### Table of formation energy, density and volume per atom for crystals of space group Amm2

Below are calculated formation energy, density and volume per atom for 12 crystals of space group Amm2. The values come from PBEsol calculations run in VASP 6.6.1.

```
crystal        formation energy (eV/atom)  density (g/cm³)  volume per atom (Å³)
VIn2PO8                             -2.10             4.72                12.873
K2PdBr3Cl                           -1.32             3.43                31.826
Ca4InAuN2                           -0.79             5.09                20.413
NaAuCl2                             -0.79             5.63                21.453
Ni3PdIr2Si3                         -0.61            11.38                12.176
TiTaNb2Rh4                          -0.55            11.29                15.194
TaVS5                               -0.51             4.09                22.752
Zn2Cd2Te2SeS                        -0.48             5.53                27.077
Zn2CdHg5Se4S4                       -0.35             6.92                25.353
TiTaCo12W2                          -0.21            12.09                11.195
TaCrH                               -0.02            12.45                10.402
AgRu5WMo                             0.12            13.14                14.109
```

Of all entries, the formation energy is highest for AgRu5WMo, at 0.12 eV/atom, and lowest for VIn2PO8, at -2.10 eV/atom. A higher formation energy mostly goes with a higher density. TaVS5 has a higher formation energy than NaAuCl2, -0.51 eV/atom against -0.79 eV/atom, but a lower density, 4.09 g/cm³ against 5.63 g/cm³. This runs against the trend. A further exception: Zn2Cd2Te2SeS has the higher formation energy (-0.48 eV/atom against -0.61 eV/atom for Ni3PdIr2Si3), yet its density is lower (5.53 g/cm³ against 11.38 g/cm³).